Listed below are change in volume per atom and distance to the site's neighbours of 14 tellurium-doped crystals. All values were calculated with PBEsol using GPAW.

| crystal | crystal structure | defect | change in volume (%) | mean distance to neighbours (Å) |
|---|---|---|---|---|
| Al3SbAsP | P3m1 | Te-doped, +2.4% biaxial strain in the (0001) plane, cell of 24 atoms | -0.74 | 2.712 |
| Na4PBr | R-3m | Te-doped, cell of 24 atoms | -0.47 | 3.131 |
| LiCu3I4 | P-43m | Te-doped, cell of 32 atoms | -0.39 | 2.514 |
| Li6BiSb | R-3m | Te-doped, −0.5% biaxial strain in the (0001) plane, cell of 32 atoms | 0.26 | 2.866 |
| TaCu3Se4 | P-43m | Te-doped, cell of 32 atoms | 0.87 | 2.586 |
| Al3As2P | P3m1 | Te-doped, +1.2% biaxial strain in the (0001) plane, cell of 24 atoms | 0.99 | 2.713 |
| Ga5Sb3As2 | R3m | Te-doped, cell of 30 atoms | 1.00 | 2.715 |
| AlGa2Sb2As | P3m1 | Te-doped, cell of 24 atoms | 1.01 | 2.738 |
| AlIn2SbAs2 | P3m1 | Te-doped, cell of 24 atoms | 1.04 | 2.867 |
| YAs | rock salt | Te-doped, cell of 32 atoms | 1.16 | 2.990 |
| InCuSe2 | I-42d | Te-doped, cell of 32 atoms | 1.27 | 2.646 |
| CuCl | zinc blende | Te-doped, cell of 32 atoms | 2.27 | 2.436 |
| Ga2SbAs | P-4m2 | Te-doped, cell of 32 atoms | 2.43 | 2.747 |
| GeO2 | P3_121 | Te-doped, cell of 27 atoms | 5.43 | 1.965 |

Of all entries, Te-doped GeO2 has the largest change in volume per atom (5.43 %) and Te-doped Al3SbAsP the smallest (-0.74 %). In these data, change in volume per atom does not follow distance to the site's neighbours in any clear way.